## Crystals of space group P31m that contain carbon: calculated lattice parameter a and longitudinal speed of sound

This table reports calculated lattice parameter a and longitudinal speed of sound for 7 crystals of space group P31m that contain carbon. The calculations used PET-MAD-S 1.6 in UPET 0.3.1.

```
crystal    a (Å)  longitudinal speed of sound (km/s)
Si6Ge5C     6.51                                6.67
Si2SnC      6.24                                6.73
HfSn5C6     6.20                                5.70
Zr3Hf3C5N   5.68                                6.32
Zr3Hf3CN5   5.46                                6.65
TaNbC       5.41                                5.78
Ta4CN       5.36                                5.26
```

A higher longitudinal speed of sound generally goes with a larger lattice parameter a in this set. The tendency does not hold for Zr3Hf3CN5 relative to HfSn5C6: with 6.65 km/s against 5.70 km/s, Zr3Hf3CN5 has the higher longitudinal speed of sound, but its lattice parameter a of 5.46 Å is smaller than that of HfSn5C6, 6.20 Å.